Crystals of the WC type that contain ruthenium: basal-plane product of resistivity and mean free path, lattice parameter a and basal-plane Drude plasma energy

For 7 crystals of the WC type that contain ruthenium we ran r2SCAN calculations in the unnamed plane-wave code. The table shows the resulting basal-plane product of resistivity and mean free path, lattice parameter a and basal-plane Drude plasma energy.

| crystal | basal-plane product of resistivity and mean free path (×10⁻¹⁶ Ω m²) | a (Å) | basal-plane Drude plasma energy (eV) |
|---|---|---|---|
| AlRu | 12.04 | 2.874 | 5.3 |
| MgRu | 6.87 | 2.823 | 5.9 |
| AuRu | 6.24 | 2.774 | 6.3 |
| PtRu | 5.36 | 2.757 | 6.9 |
| IrRu | 5.10 | 2.722 | 8.3 |
| RhRu | 4.70 | 2.703 | 8.0 |
| CuRu | 4.22 | 2.614 | 8.0 |

The largest lattice parameter a in the table belongs to AlRu (2.874 Å). The smallest lattice parameter a belongs to CuRu (2.614 Å). In this set, every step up in lattice parameter a is also a step up in basal-plane product of resistivity and mean free path, so both properties give the same ranking.